### A look at work function and mean nearest-neighbour distance in films that contain tin

The table below gathers 15 films that contain tin and gives their work function and mean nearest-neighbour distance, all calculated with LDA in GPAW.

| crystal | crystal structure | film | work function (eV) | mean nearest-neighbour distance (Å) |
|---|---|---|---|---|
| BeSnAs2(11-20) | R3m | 5.9 Å | 5.4 | 2.31 |
| Pt4Si2GeSn(100) | – | 7 Å, Sn at the surface | 4.9 | 2.41 |
| Ge2Sn2Cl(0001) | – | 14 Å, H-capped, Cl at the surface | 6.2 | 2.43 |
| MnGaSn(100) | P4/nmm | 6.1 Å | 4.8 | 2.52 |
| Ti2Si2GeSn(010) | – | 8 Å, Sn at the surface | 4.7 | 2.54 |
| Cu3Sn(0001) | P6_3/mmc | 6.3 Å | 4.9 | 2.58 |
| RhSn(001) | P2_13 | 10.2 Å | 4.7 | 2.62 |
| AgAu2Sn(11-20) | P-6m2 | 4.2 Å | 4.6 | 2.67 |
| Li2AgSn(110) | Heusler | 6.7 Å | 4.1 | 2.67 |
| Na2AlSi2Sn(100) | – | 8 Å, Sn at the surface | 3.8 | 2.69 |
| AuSn(11-20) | NiAs type | 6.5 Å | 4.6 | 2.77 |
| SrAg2Sn2(100) | I4/mmm | 4.6 Å | 4.1 | 2.81 |
| SnSe(001) | rock salt | 14.9 Å | 4.2 | 2.82 |
| AuSn2(001) | I4/mmm | 19.4 Å | 4.6 | 2.95 |
| Tl3SnPb2(11-20) | – | 10 Å, Sn at the surface | 4.2 | 3.22 |

The largest work function in the table belongs to Ge2Sn2Cl(0001), at 6.2 eV, while Na2AlSi2Sn(100) sits at the other end with 3.8 eV. There is a general trend linking the two properties. Crystals whose mean nearest-neighbour distance is larger mostly have a work function that is smaller.

AuSn2(001) and Li2AgSn(110) go against the tendency: AuSn2(001) has the larger mean nearest-neighbour distance of the two (2.95 Å against 2.67 Å), while its work function is larger (4.6 eV against 4.1 eV). Likewise, the mean nearest-neighbour distance of Tl3SnPb2(11-20) is larger than that of Na2AlSi2Sn(100), 3.22 Å against 2.69 Å, and still its work function is larger, with 4.2 eV for Tl3SnPb2(11-20) compared with 3.8 eV for Na2AlSi2Sn(100). Close as Pt4Si2GeSn(100) and Ge2Sn2Cl(0001) are in mean nearest-neighbour distance (2.41 Å and 2.43 Å), they stand well apart in work function: 4.9 eV for Pt4Si2GeSn(100), 6.2 eV for Ge2Sn2Cl(0001).